### Crystals of space group C222 that contain arsenic, lattice parameter c and volume per atom

8 crystals of space group C222 that contain arsenic, lattice parameter c and volume per atom. All values calculated with GFN1-xTB in tblite.

| crystal | c (Å) | volume per atom (Å³) |
|---|---|---|
| Al4Ga2As4PN | 5.48 | 20.217 |
| Al3AsP2 | 5.55 | 21.436 |
| Al3As2P | 5.56 | 21.512 |
| GaAlAs2 | 5.67 | 22.810 |
| Ga3AsP2 | 5.68 | 22.932 |
| Ga2InAs3 | 5.83 | 24.394 |
| In3AsP2 | 6.00 | 27.030 |
| In6SbAsP4 | 6.06 | 27.922 |

Of the crystals listed, In6SbAsP4 has the largest lattice parameter c and Al4Ga2As4PN the smallest. Ranking the crystals by lattice parameter c gives the same ranking as by volume per atom, with no exception. Of the crystals listed, 3 contain indium. Their mean lattice parameter c is 5.96 Å, against 5.59 Å for the others.